Crystals that contain gallium and their band gap and formation energy

We worked through 9 crystals that contain gallium in VASP 6.6.1, computing the band gap and formation energy of each with r2SCAN, and the results went into the table below.

```
crystal             band gap (eV)  formation energy (eV/atom)
AlGaBi2Sb4 (I-42m)          0.000                      0.0970
Sc3GaGe (Pm-3m)             0.000                     -0.2454
GaIn5As3N3 (P3m1)           0.000                      0.1916
LiGa2Ge (Heusler)           0.000                      0.0513
Ga5InAs2N4 (P3m1)           0.000                     -0.2614
Al3Ga3Sb4As2 (Pm)           0.187                     -0.3014
Ga2SbAs (Pmm2)              0.331                     -0.3091
KNaAlGaTe4 (I222)           1.272                     -0.8283
AlGa2In2P5 (Cm)             1.831                     -0.4873
```

For formation energy, the range ran from -0.8283 eV/atom for KNaAlGaTe4 up to 0.1916 eV/atom for GaIn5As3N3. When we lined up formation energy against band gap, the crystals with a higher formation energy mostly had a smaller band gap, though not in every case. AlGa2In2P5 and KNaAlGaTe4 were among the cases that broke the trend. With -0.4873 eV/atom, AlGa2In2P5 had a formation energy that was higher than the -0.8283 eV/atom of KNaAlGaTe4, and still its band gap of 1.831 eV was larger than the 1.272 eV of KNaAlGaTe4.